Mean nearest-neighbour distance and density of crystals that contain tin

Listed below are mean nearest-neighbour distance and density of 19 crystals that contain tin. All values were calculated with r2SCAN using the unnamed code.

| crystal | structure | mean nearest-neighbour distance (Å) | density (g/cm³) |
|---|---|---|---|
| BaSc2SnO6 | R32 | 2.05 | 5.5 |
| Si2Ge2SnC | Cm | 2.22 | 4.8 |
| Mg3SnTe2S2 | P4/mmm | 2.75 | 4.4 |
| Si9Ge2Sn | Cm | 2.38 | 3.3 |
| Ba2TiSnO6 | P4mm | 2.14 | 6.6 |
| Si4GeSn2C5 | Cm | 1.96 | 4.9 |
| Si2SnN4 | Pm | 1.79 | 4.5 |
| CaSnS2 | Cmmm | 2.87 | 3.9 |
| Si7Sn5 | P3m1 | 2.52 | 4.2 |
| SiGe2SnC4 | I2_12_12_1 | 1.96 | 5.7 |
| ZrHf2SnS8 | I-42m | 2.48 | 5.5 |
| HgSn5Se6 | C2/m | 2.95 | 6.6 |
| AlGaIn2Sn8P4 | P-6m2 | 2.81 | 6.0 |
| Ge2Sn | Pnnm | 2.59 | 6.2 |
| La3SnO | Pm-3m | 2.74 | 7.1 |
| Ta2Ge2SnC | I-4m2 | 2.35 | 8.2 |
| CaHf2SnO6 | Amm2 | 2.06 | 7.2 |
| Si2GeSnO8 | Imm2 | 1.80 | 5.6 |
| ZrHf2SnO8 | Cm | 2.05 | 6.9 |

At the ends of the density range stand Si9Ge2Sn, with 3.3 g/cm³, and Ta2Ge2SnC, with 8.2 g/cm³. No clear link between mean nearest-neighbour distance and density appears here. For Si9Ge2Sn and Ta2Ge2SnC the mean nearest-neighbour distances are nearly equal, 2.38 Å and 2.35 Å, while the densities differ clearly, 3.3 g/cm³ and 8.2 g/cm³. The 7 crystals that contain silicon have a mean density of 4.7 g/cm³, the others one of 6.2 g/cm³.